Calculated density and volume per atom of crystals that contain tantalum

The table lists the density and volume per atom of 12 crystals that contain tantalum, calculated with LDA in GPAW 26.7.0.

| crystal | structure | density (g/cm³) | volume per atom (Å³) |
|---|---|---|---|
| TaMoSb2Cl2 | P-6m2 | 8.141 | 20.1 |
| TiTaAlRu | P4mm | 9.722 | 15.2 |
| TaNbN2 | P3m1 | 10.031 | 12.5 |
| TaGaNi2 | Heusler | 12.182 | 12.5 |
| TaSiGe | Fdd2 | 10.501 | 14.8 |
| TaAsI | P-6m2 | 9.661 | 21.9 |
| TiTaW2 | Pmmm | 15.822 | 15.7 |
| TaW2N3 | R32 | 16.323 | 10.0 |
| TaWSi2Ge2 | P4mm | 10.920 | 14.4 |
| HfTaN2 | P4/mmm | 15.088 | 10.7 |
| TaN | WC type | 15.558 | 10.4 |
| ZrTiTa2Si4 | Pmm2 | 8.281 | 15.4 |

Of all entries, the density was highest for TaW2N3 (16.323 g/cm³) and lowest for TaMoSb2Cl2 (8.141 g/cm³). On the whole, the volume per atom fell as the density rose, though not in every case. This did not hold for TiTaW2 and TaNbN2. TiTaW2 had a higher density (15.822 g/cm³, against 10.031 g/cm³ for TaNbN2), and yet its volume per atom was larger: 15.7 Å³ against 12.5 Å³. Although the volume per atom was larger for TiTaW2, its mean atomic mass of 149 u, against 75 u for TaNbN2, made it the denser of the two.